This table covers 12 crystals that contain mercury. Its columns give the maximum zone-centre phonon frequency without LO shift, volume per atom and density, computed with PET-OMat-S using UPET 0.3.1.

| crystal | structure | max. phonon at Γ, no LO shift (cm⁻¹) | volume per atom (Å³) | density (g/cm³) |
|---|---|---|---|---|
| MgHg2Te3 | Imm2 | 234 | 36.048 | 6.206 |
| HgZnTe2 | P-4m2 | 159 | 33.059 | 6.545 |
| Hg3Pb2SeS4 | Imm2 | 235 | 31.210 | 6.509 |
| Ba4HgSnS6 | P-3m1 | 232 | 30.002 | 4.894 |
| Zn2Hg2TeSe3 | Fmm2 | 189 | 28.483 | 6.533 |
| Hg3As2 | Pn-3m | 122 | 28.359 | 8.802 |
| Hg3PbTe2Se2 | R3m | 122 | 28.234 | 8.985 |
| Zn2CdHgS4 | P-42m | 289 | 23.182 | 5.122 |
| Zn4HgS5 | R3m | 327 | 21.431 | 4.823 |
| In2Hg3Pt3 | Pm | 184 | 21.413 | 13.732 |
| Hg3Pt3Sn2 | Pm | 161 | 21.181 | 13.959 |
| Ga2Hg3Pt3 | Pm | 229 | 20.903 | 13.172 |

Now compare the density with the maximum zone-centre phonon frequency without LO shift. Crystals whose density is higher mostly have a lower maximum zone-centre phonon frequency without LO shift. This is a tendency, not a strict rule. In2Hg3Pt3 and Hg3As2 break the pattern. The density of In2Hg3Pt3 is higher: 13.732 g/cm³ against 8.802 g/cm³. But its maximum zone-centre phonon frequency without LO shift is higher: 184 cm⁻¹ against 122 cm⁻¹. The same thing happens with Ga2Hg3Pt3 and HgZnTe2. Ga2Hg3Pt3 has a density of 13.172 g/cm³, and HgZnTe2 has 6.545 g/cm³. That gives Ga2Hg3Pt3 the higher density. But in maximum zone-centre phonon frequency without LO shift it is 229 cm⁻¹ against 159 cm⁻¹, so Ga2Hg3Pt3's maximum zone-centre phonon frequency without LO shift is higher.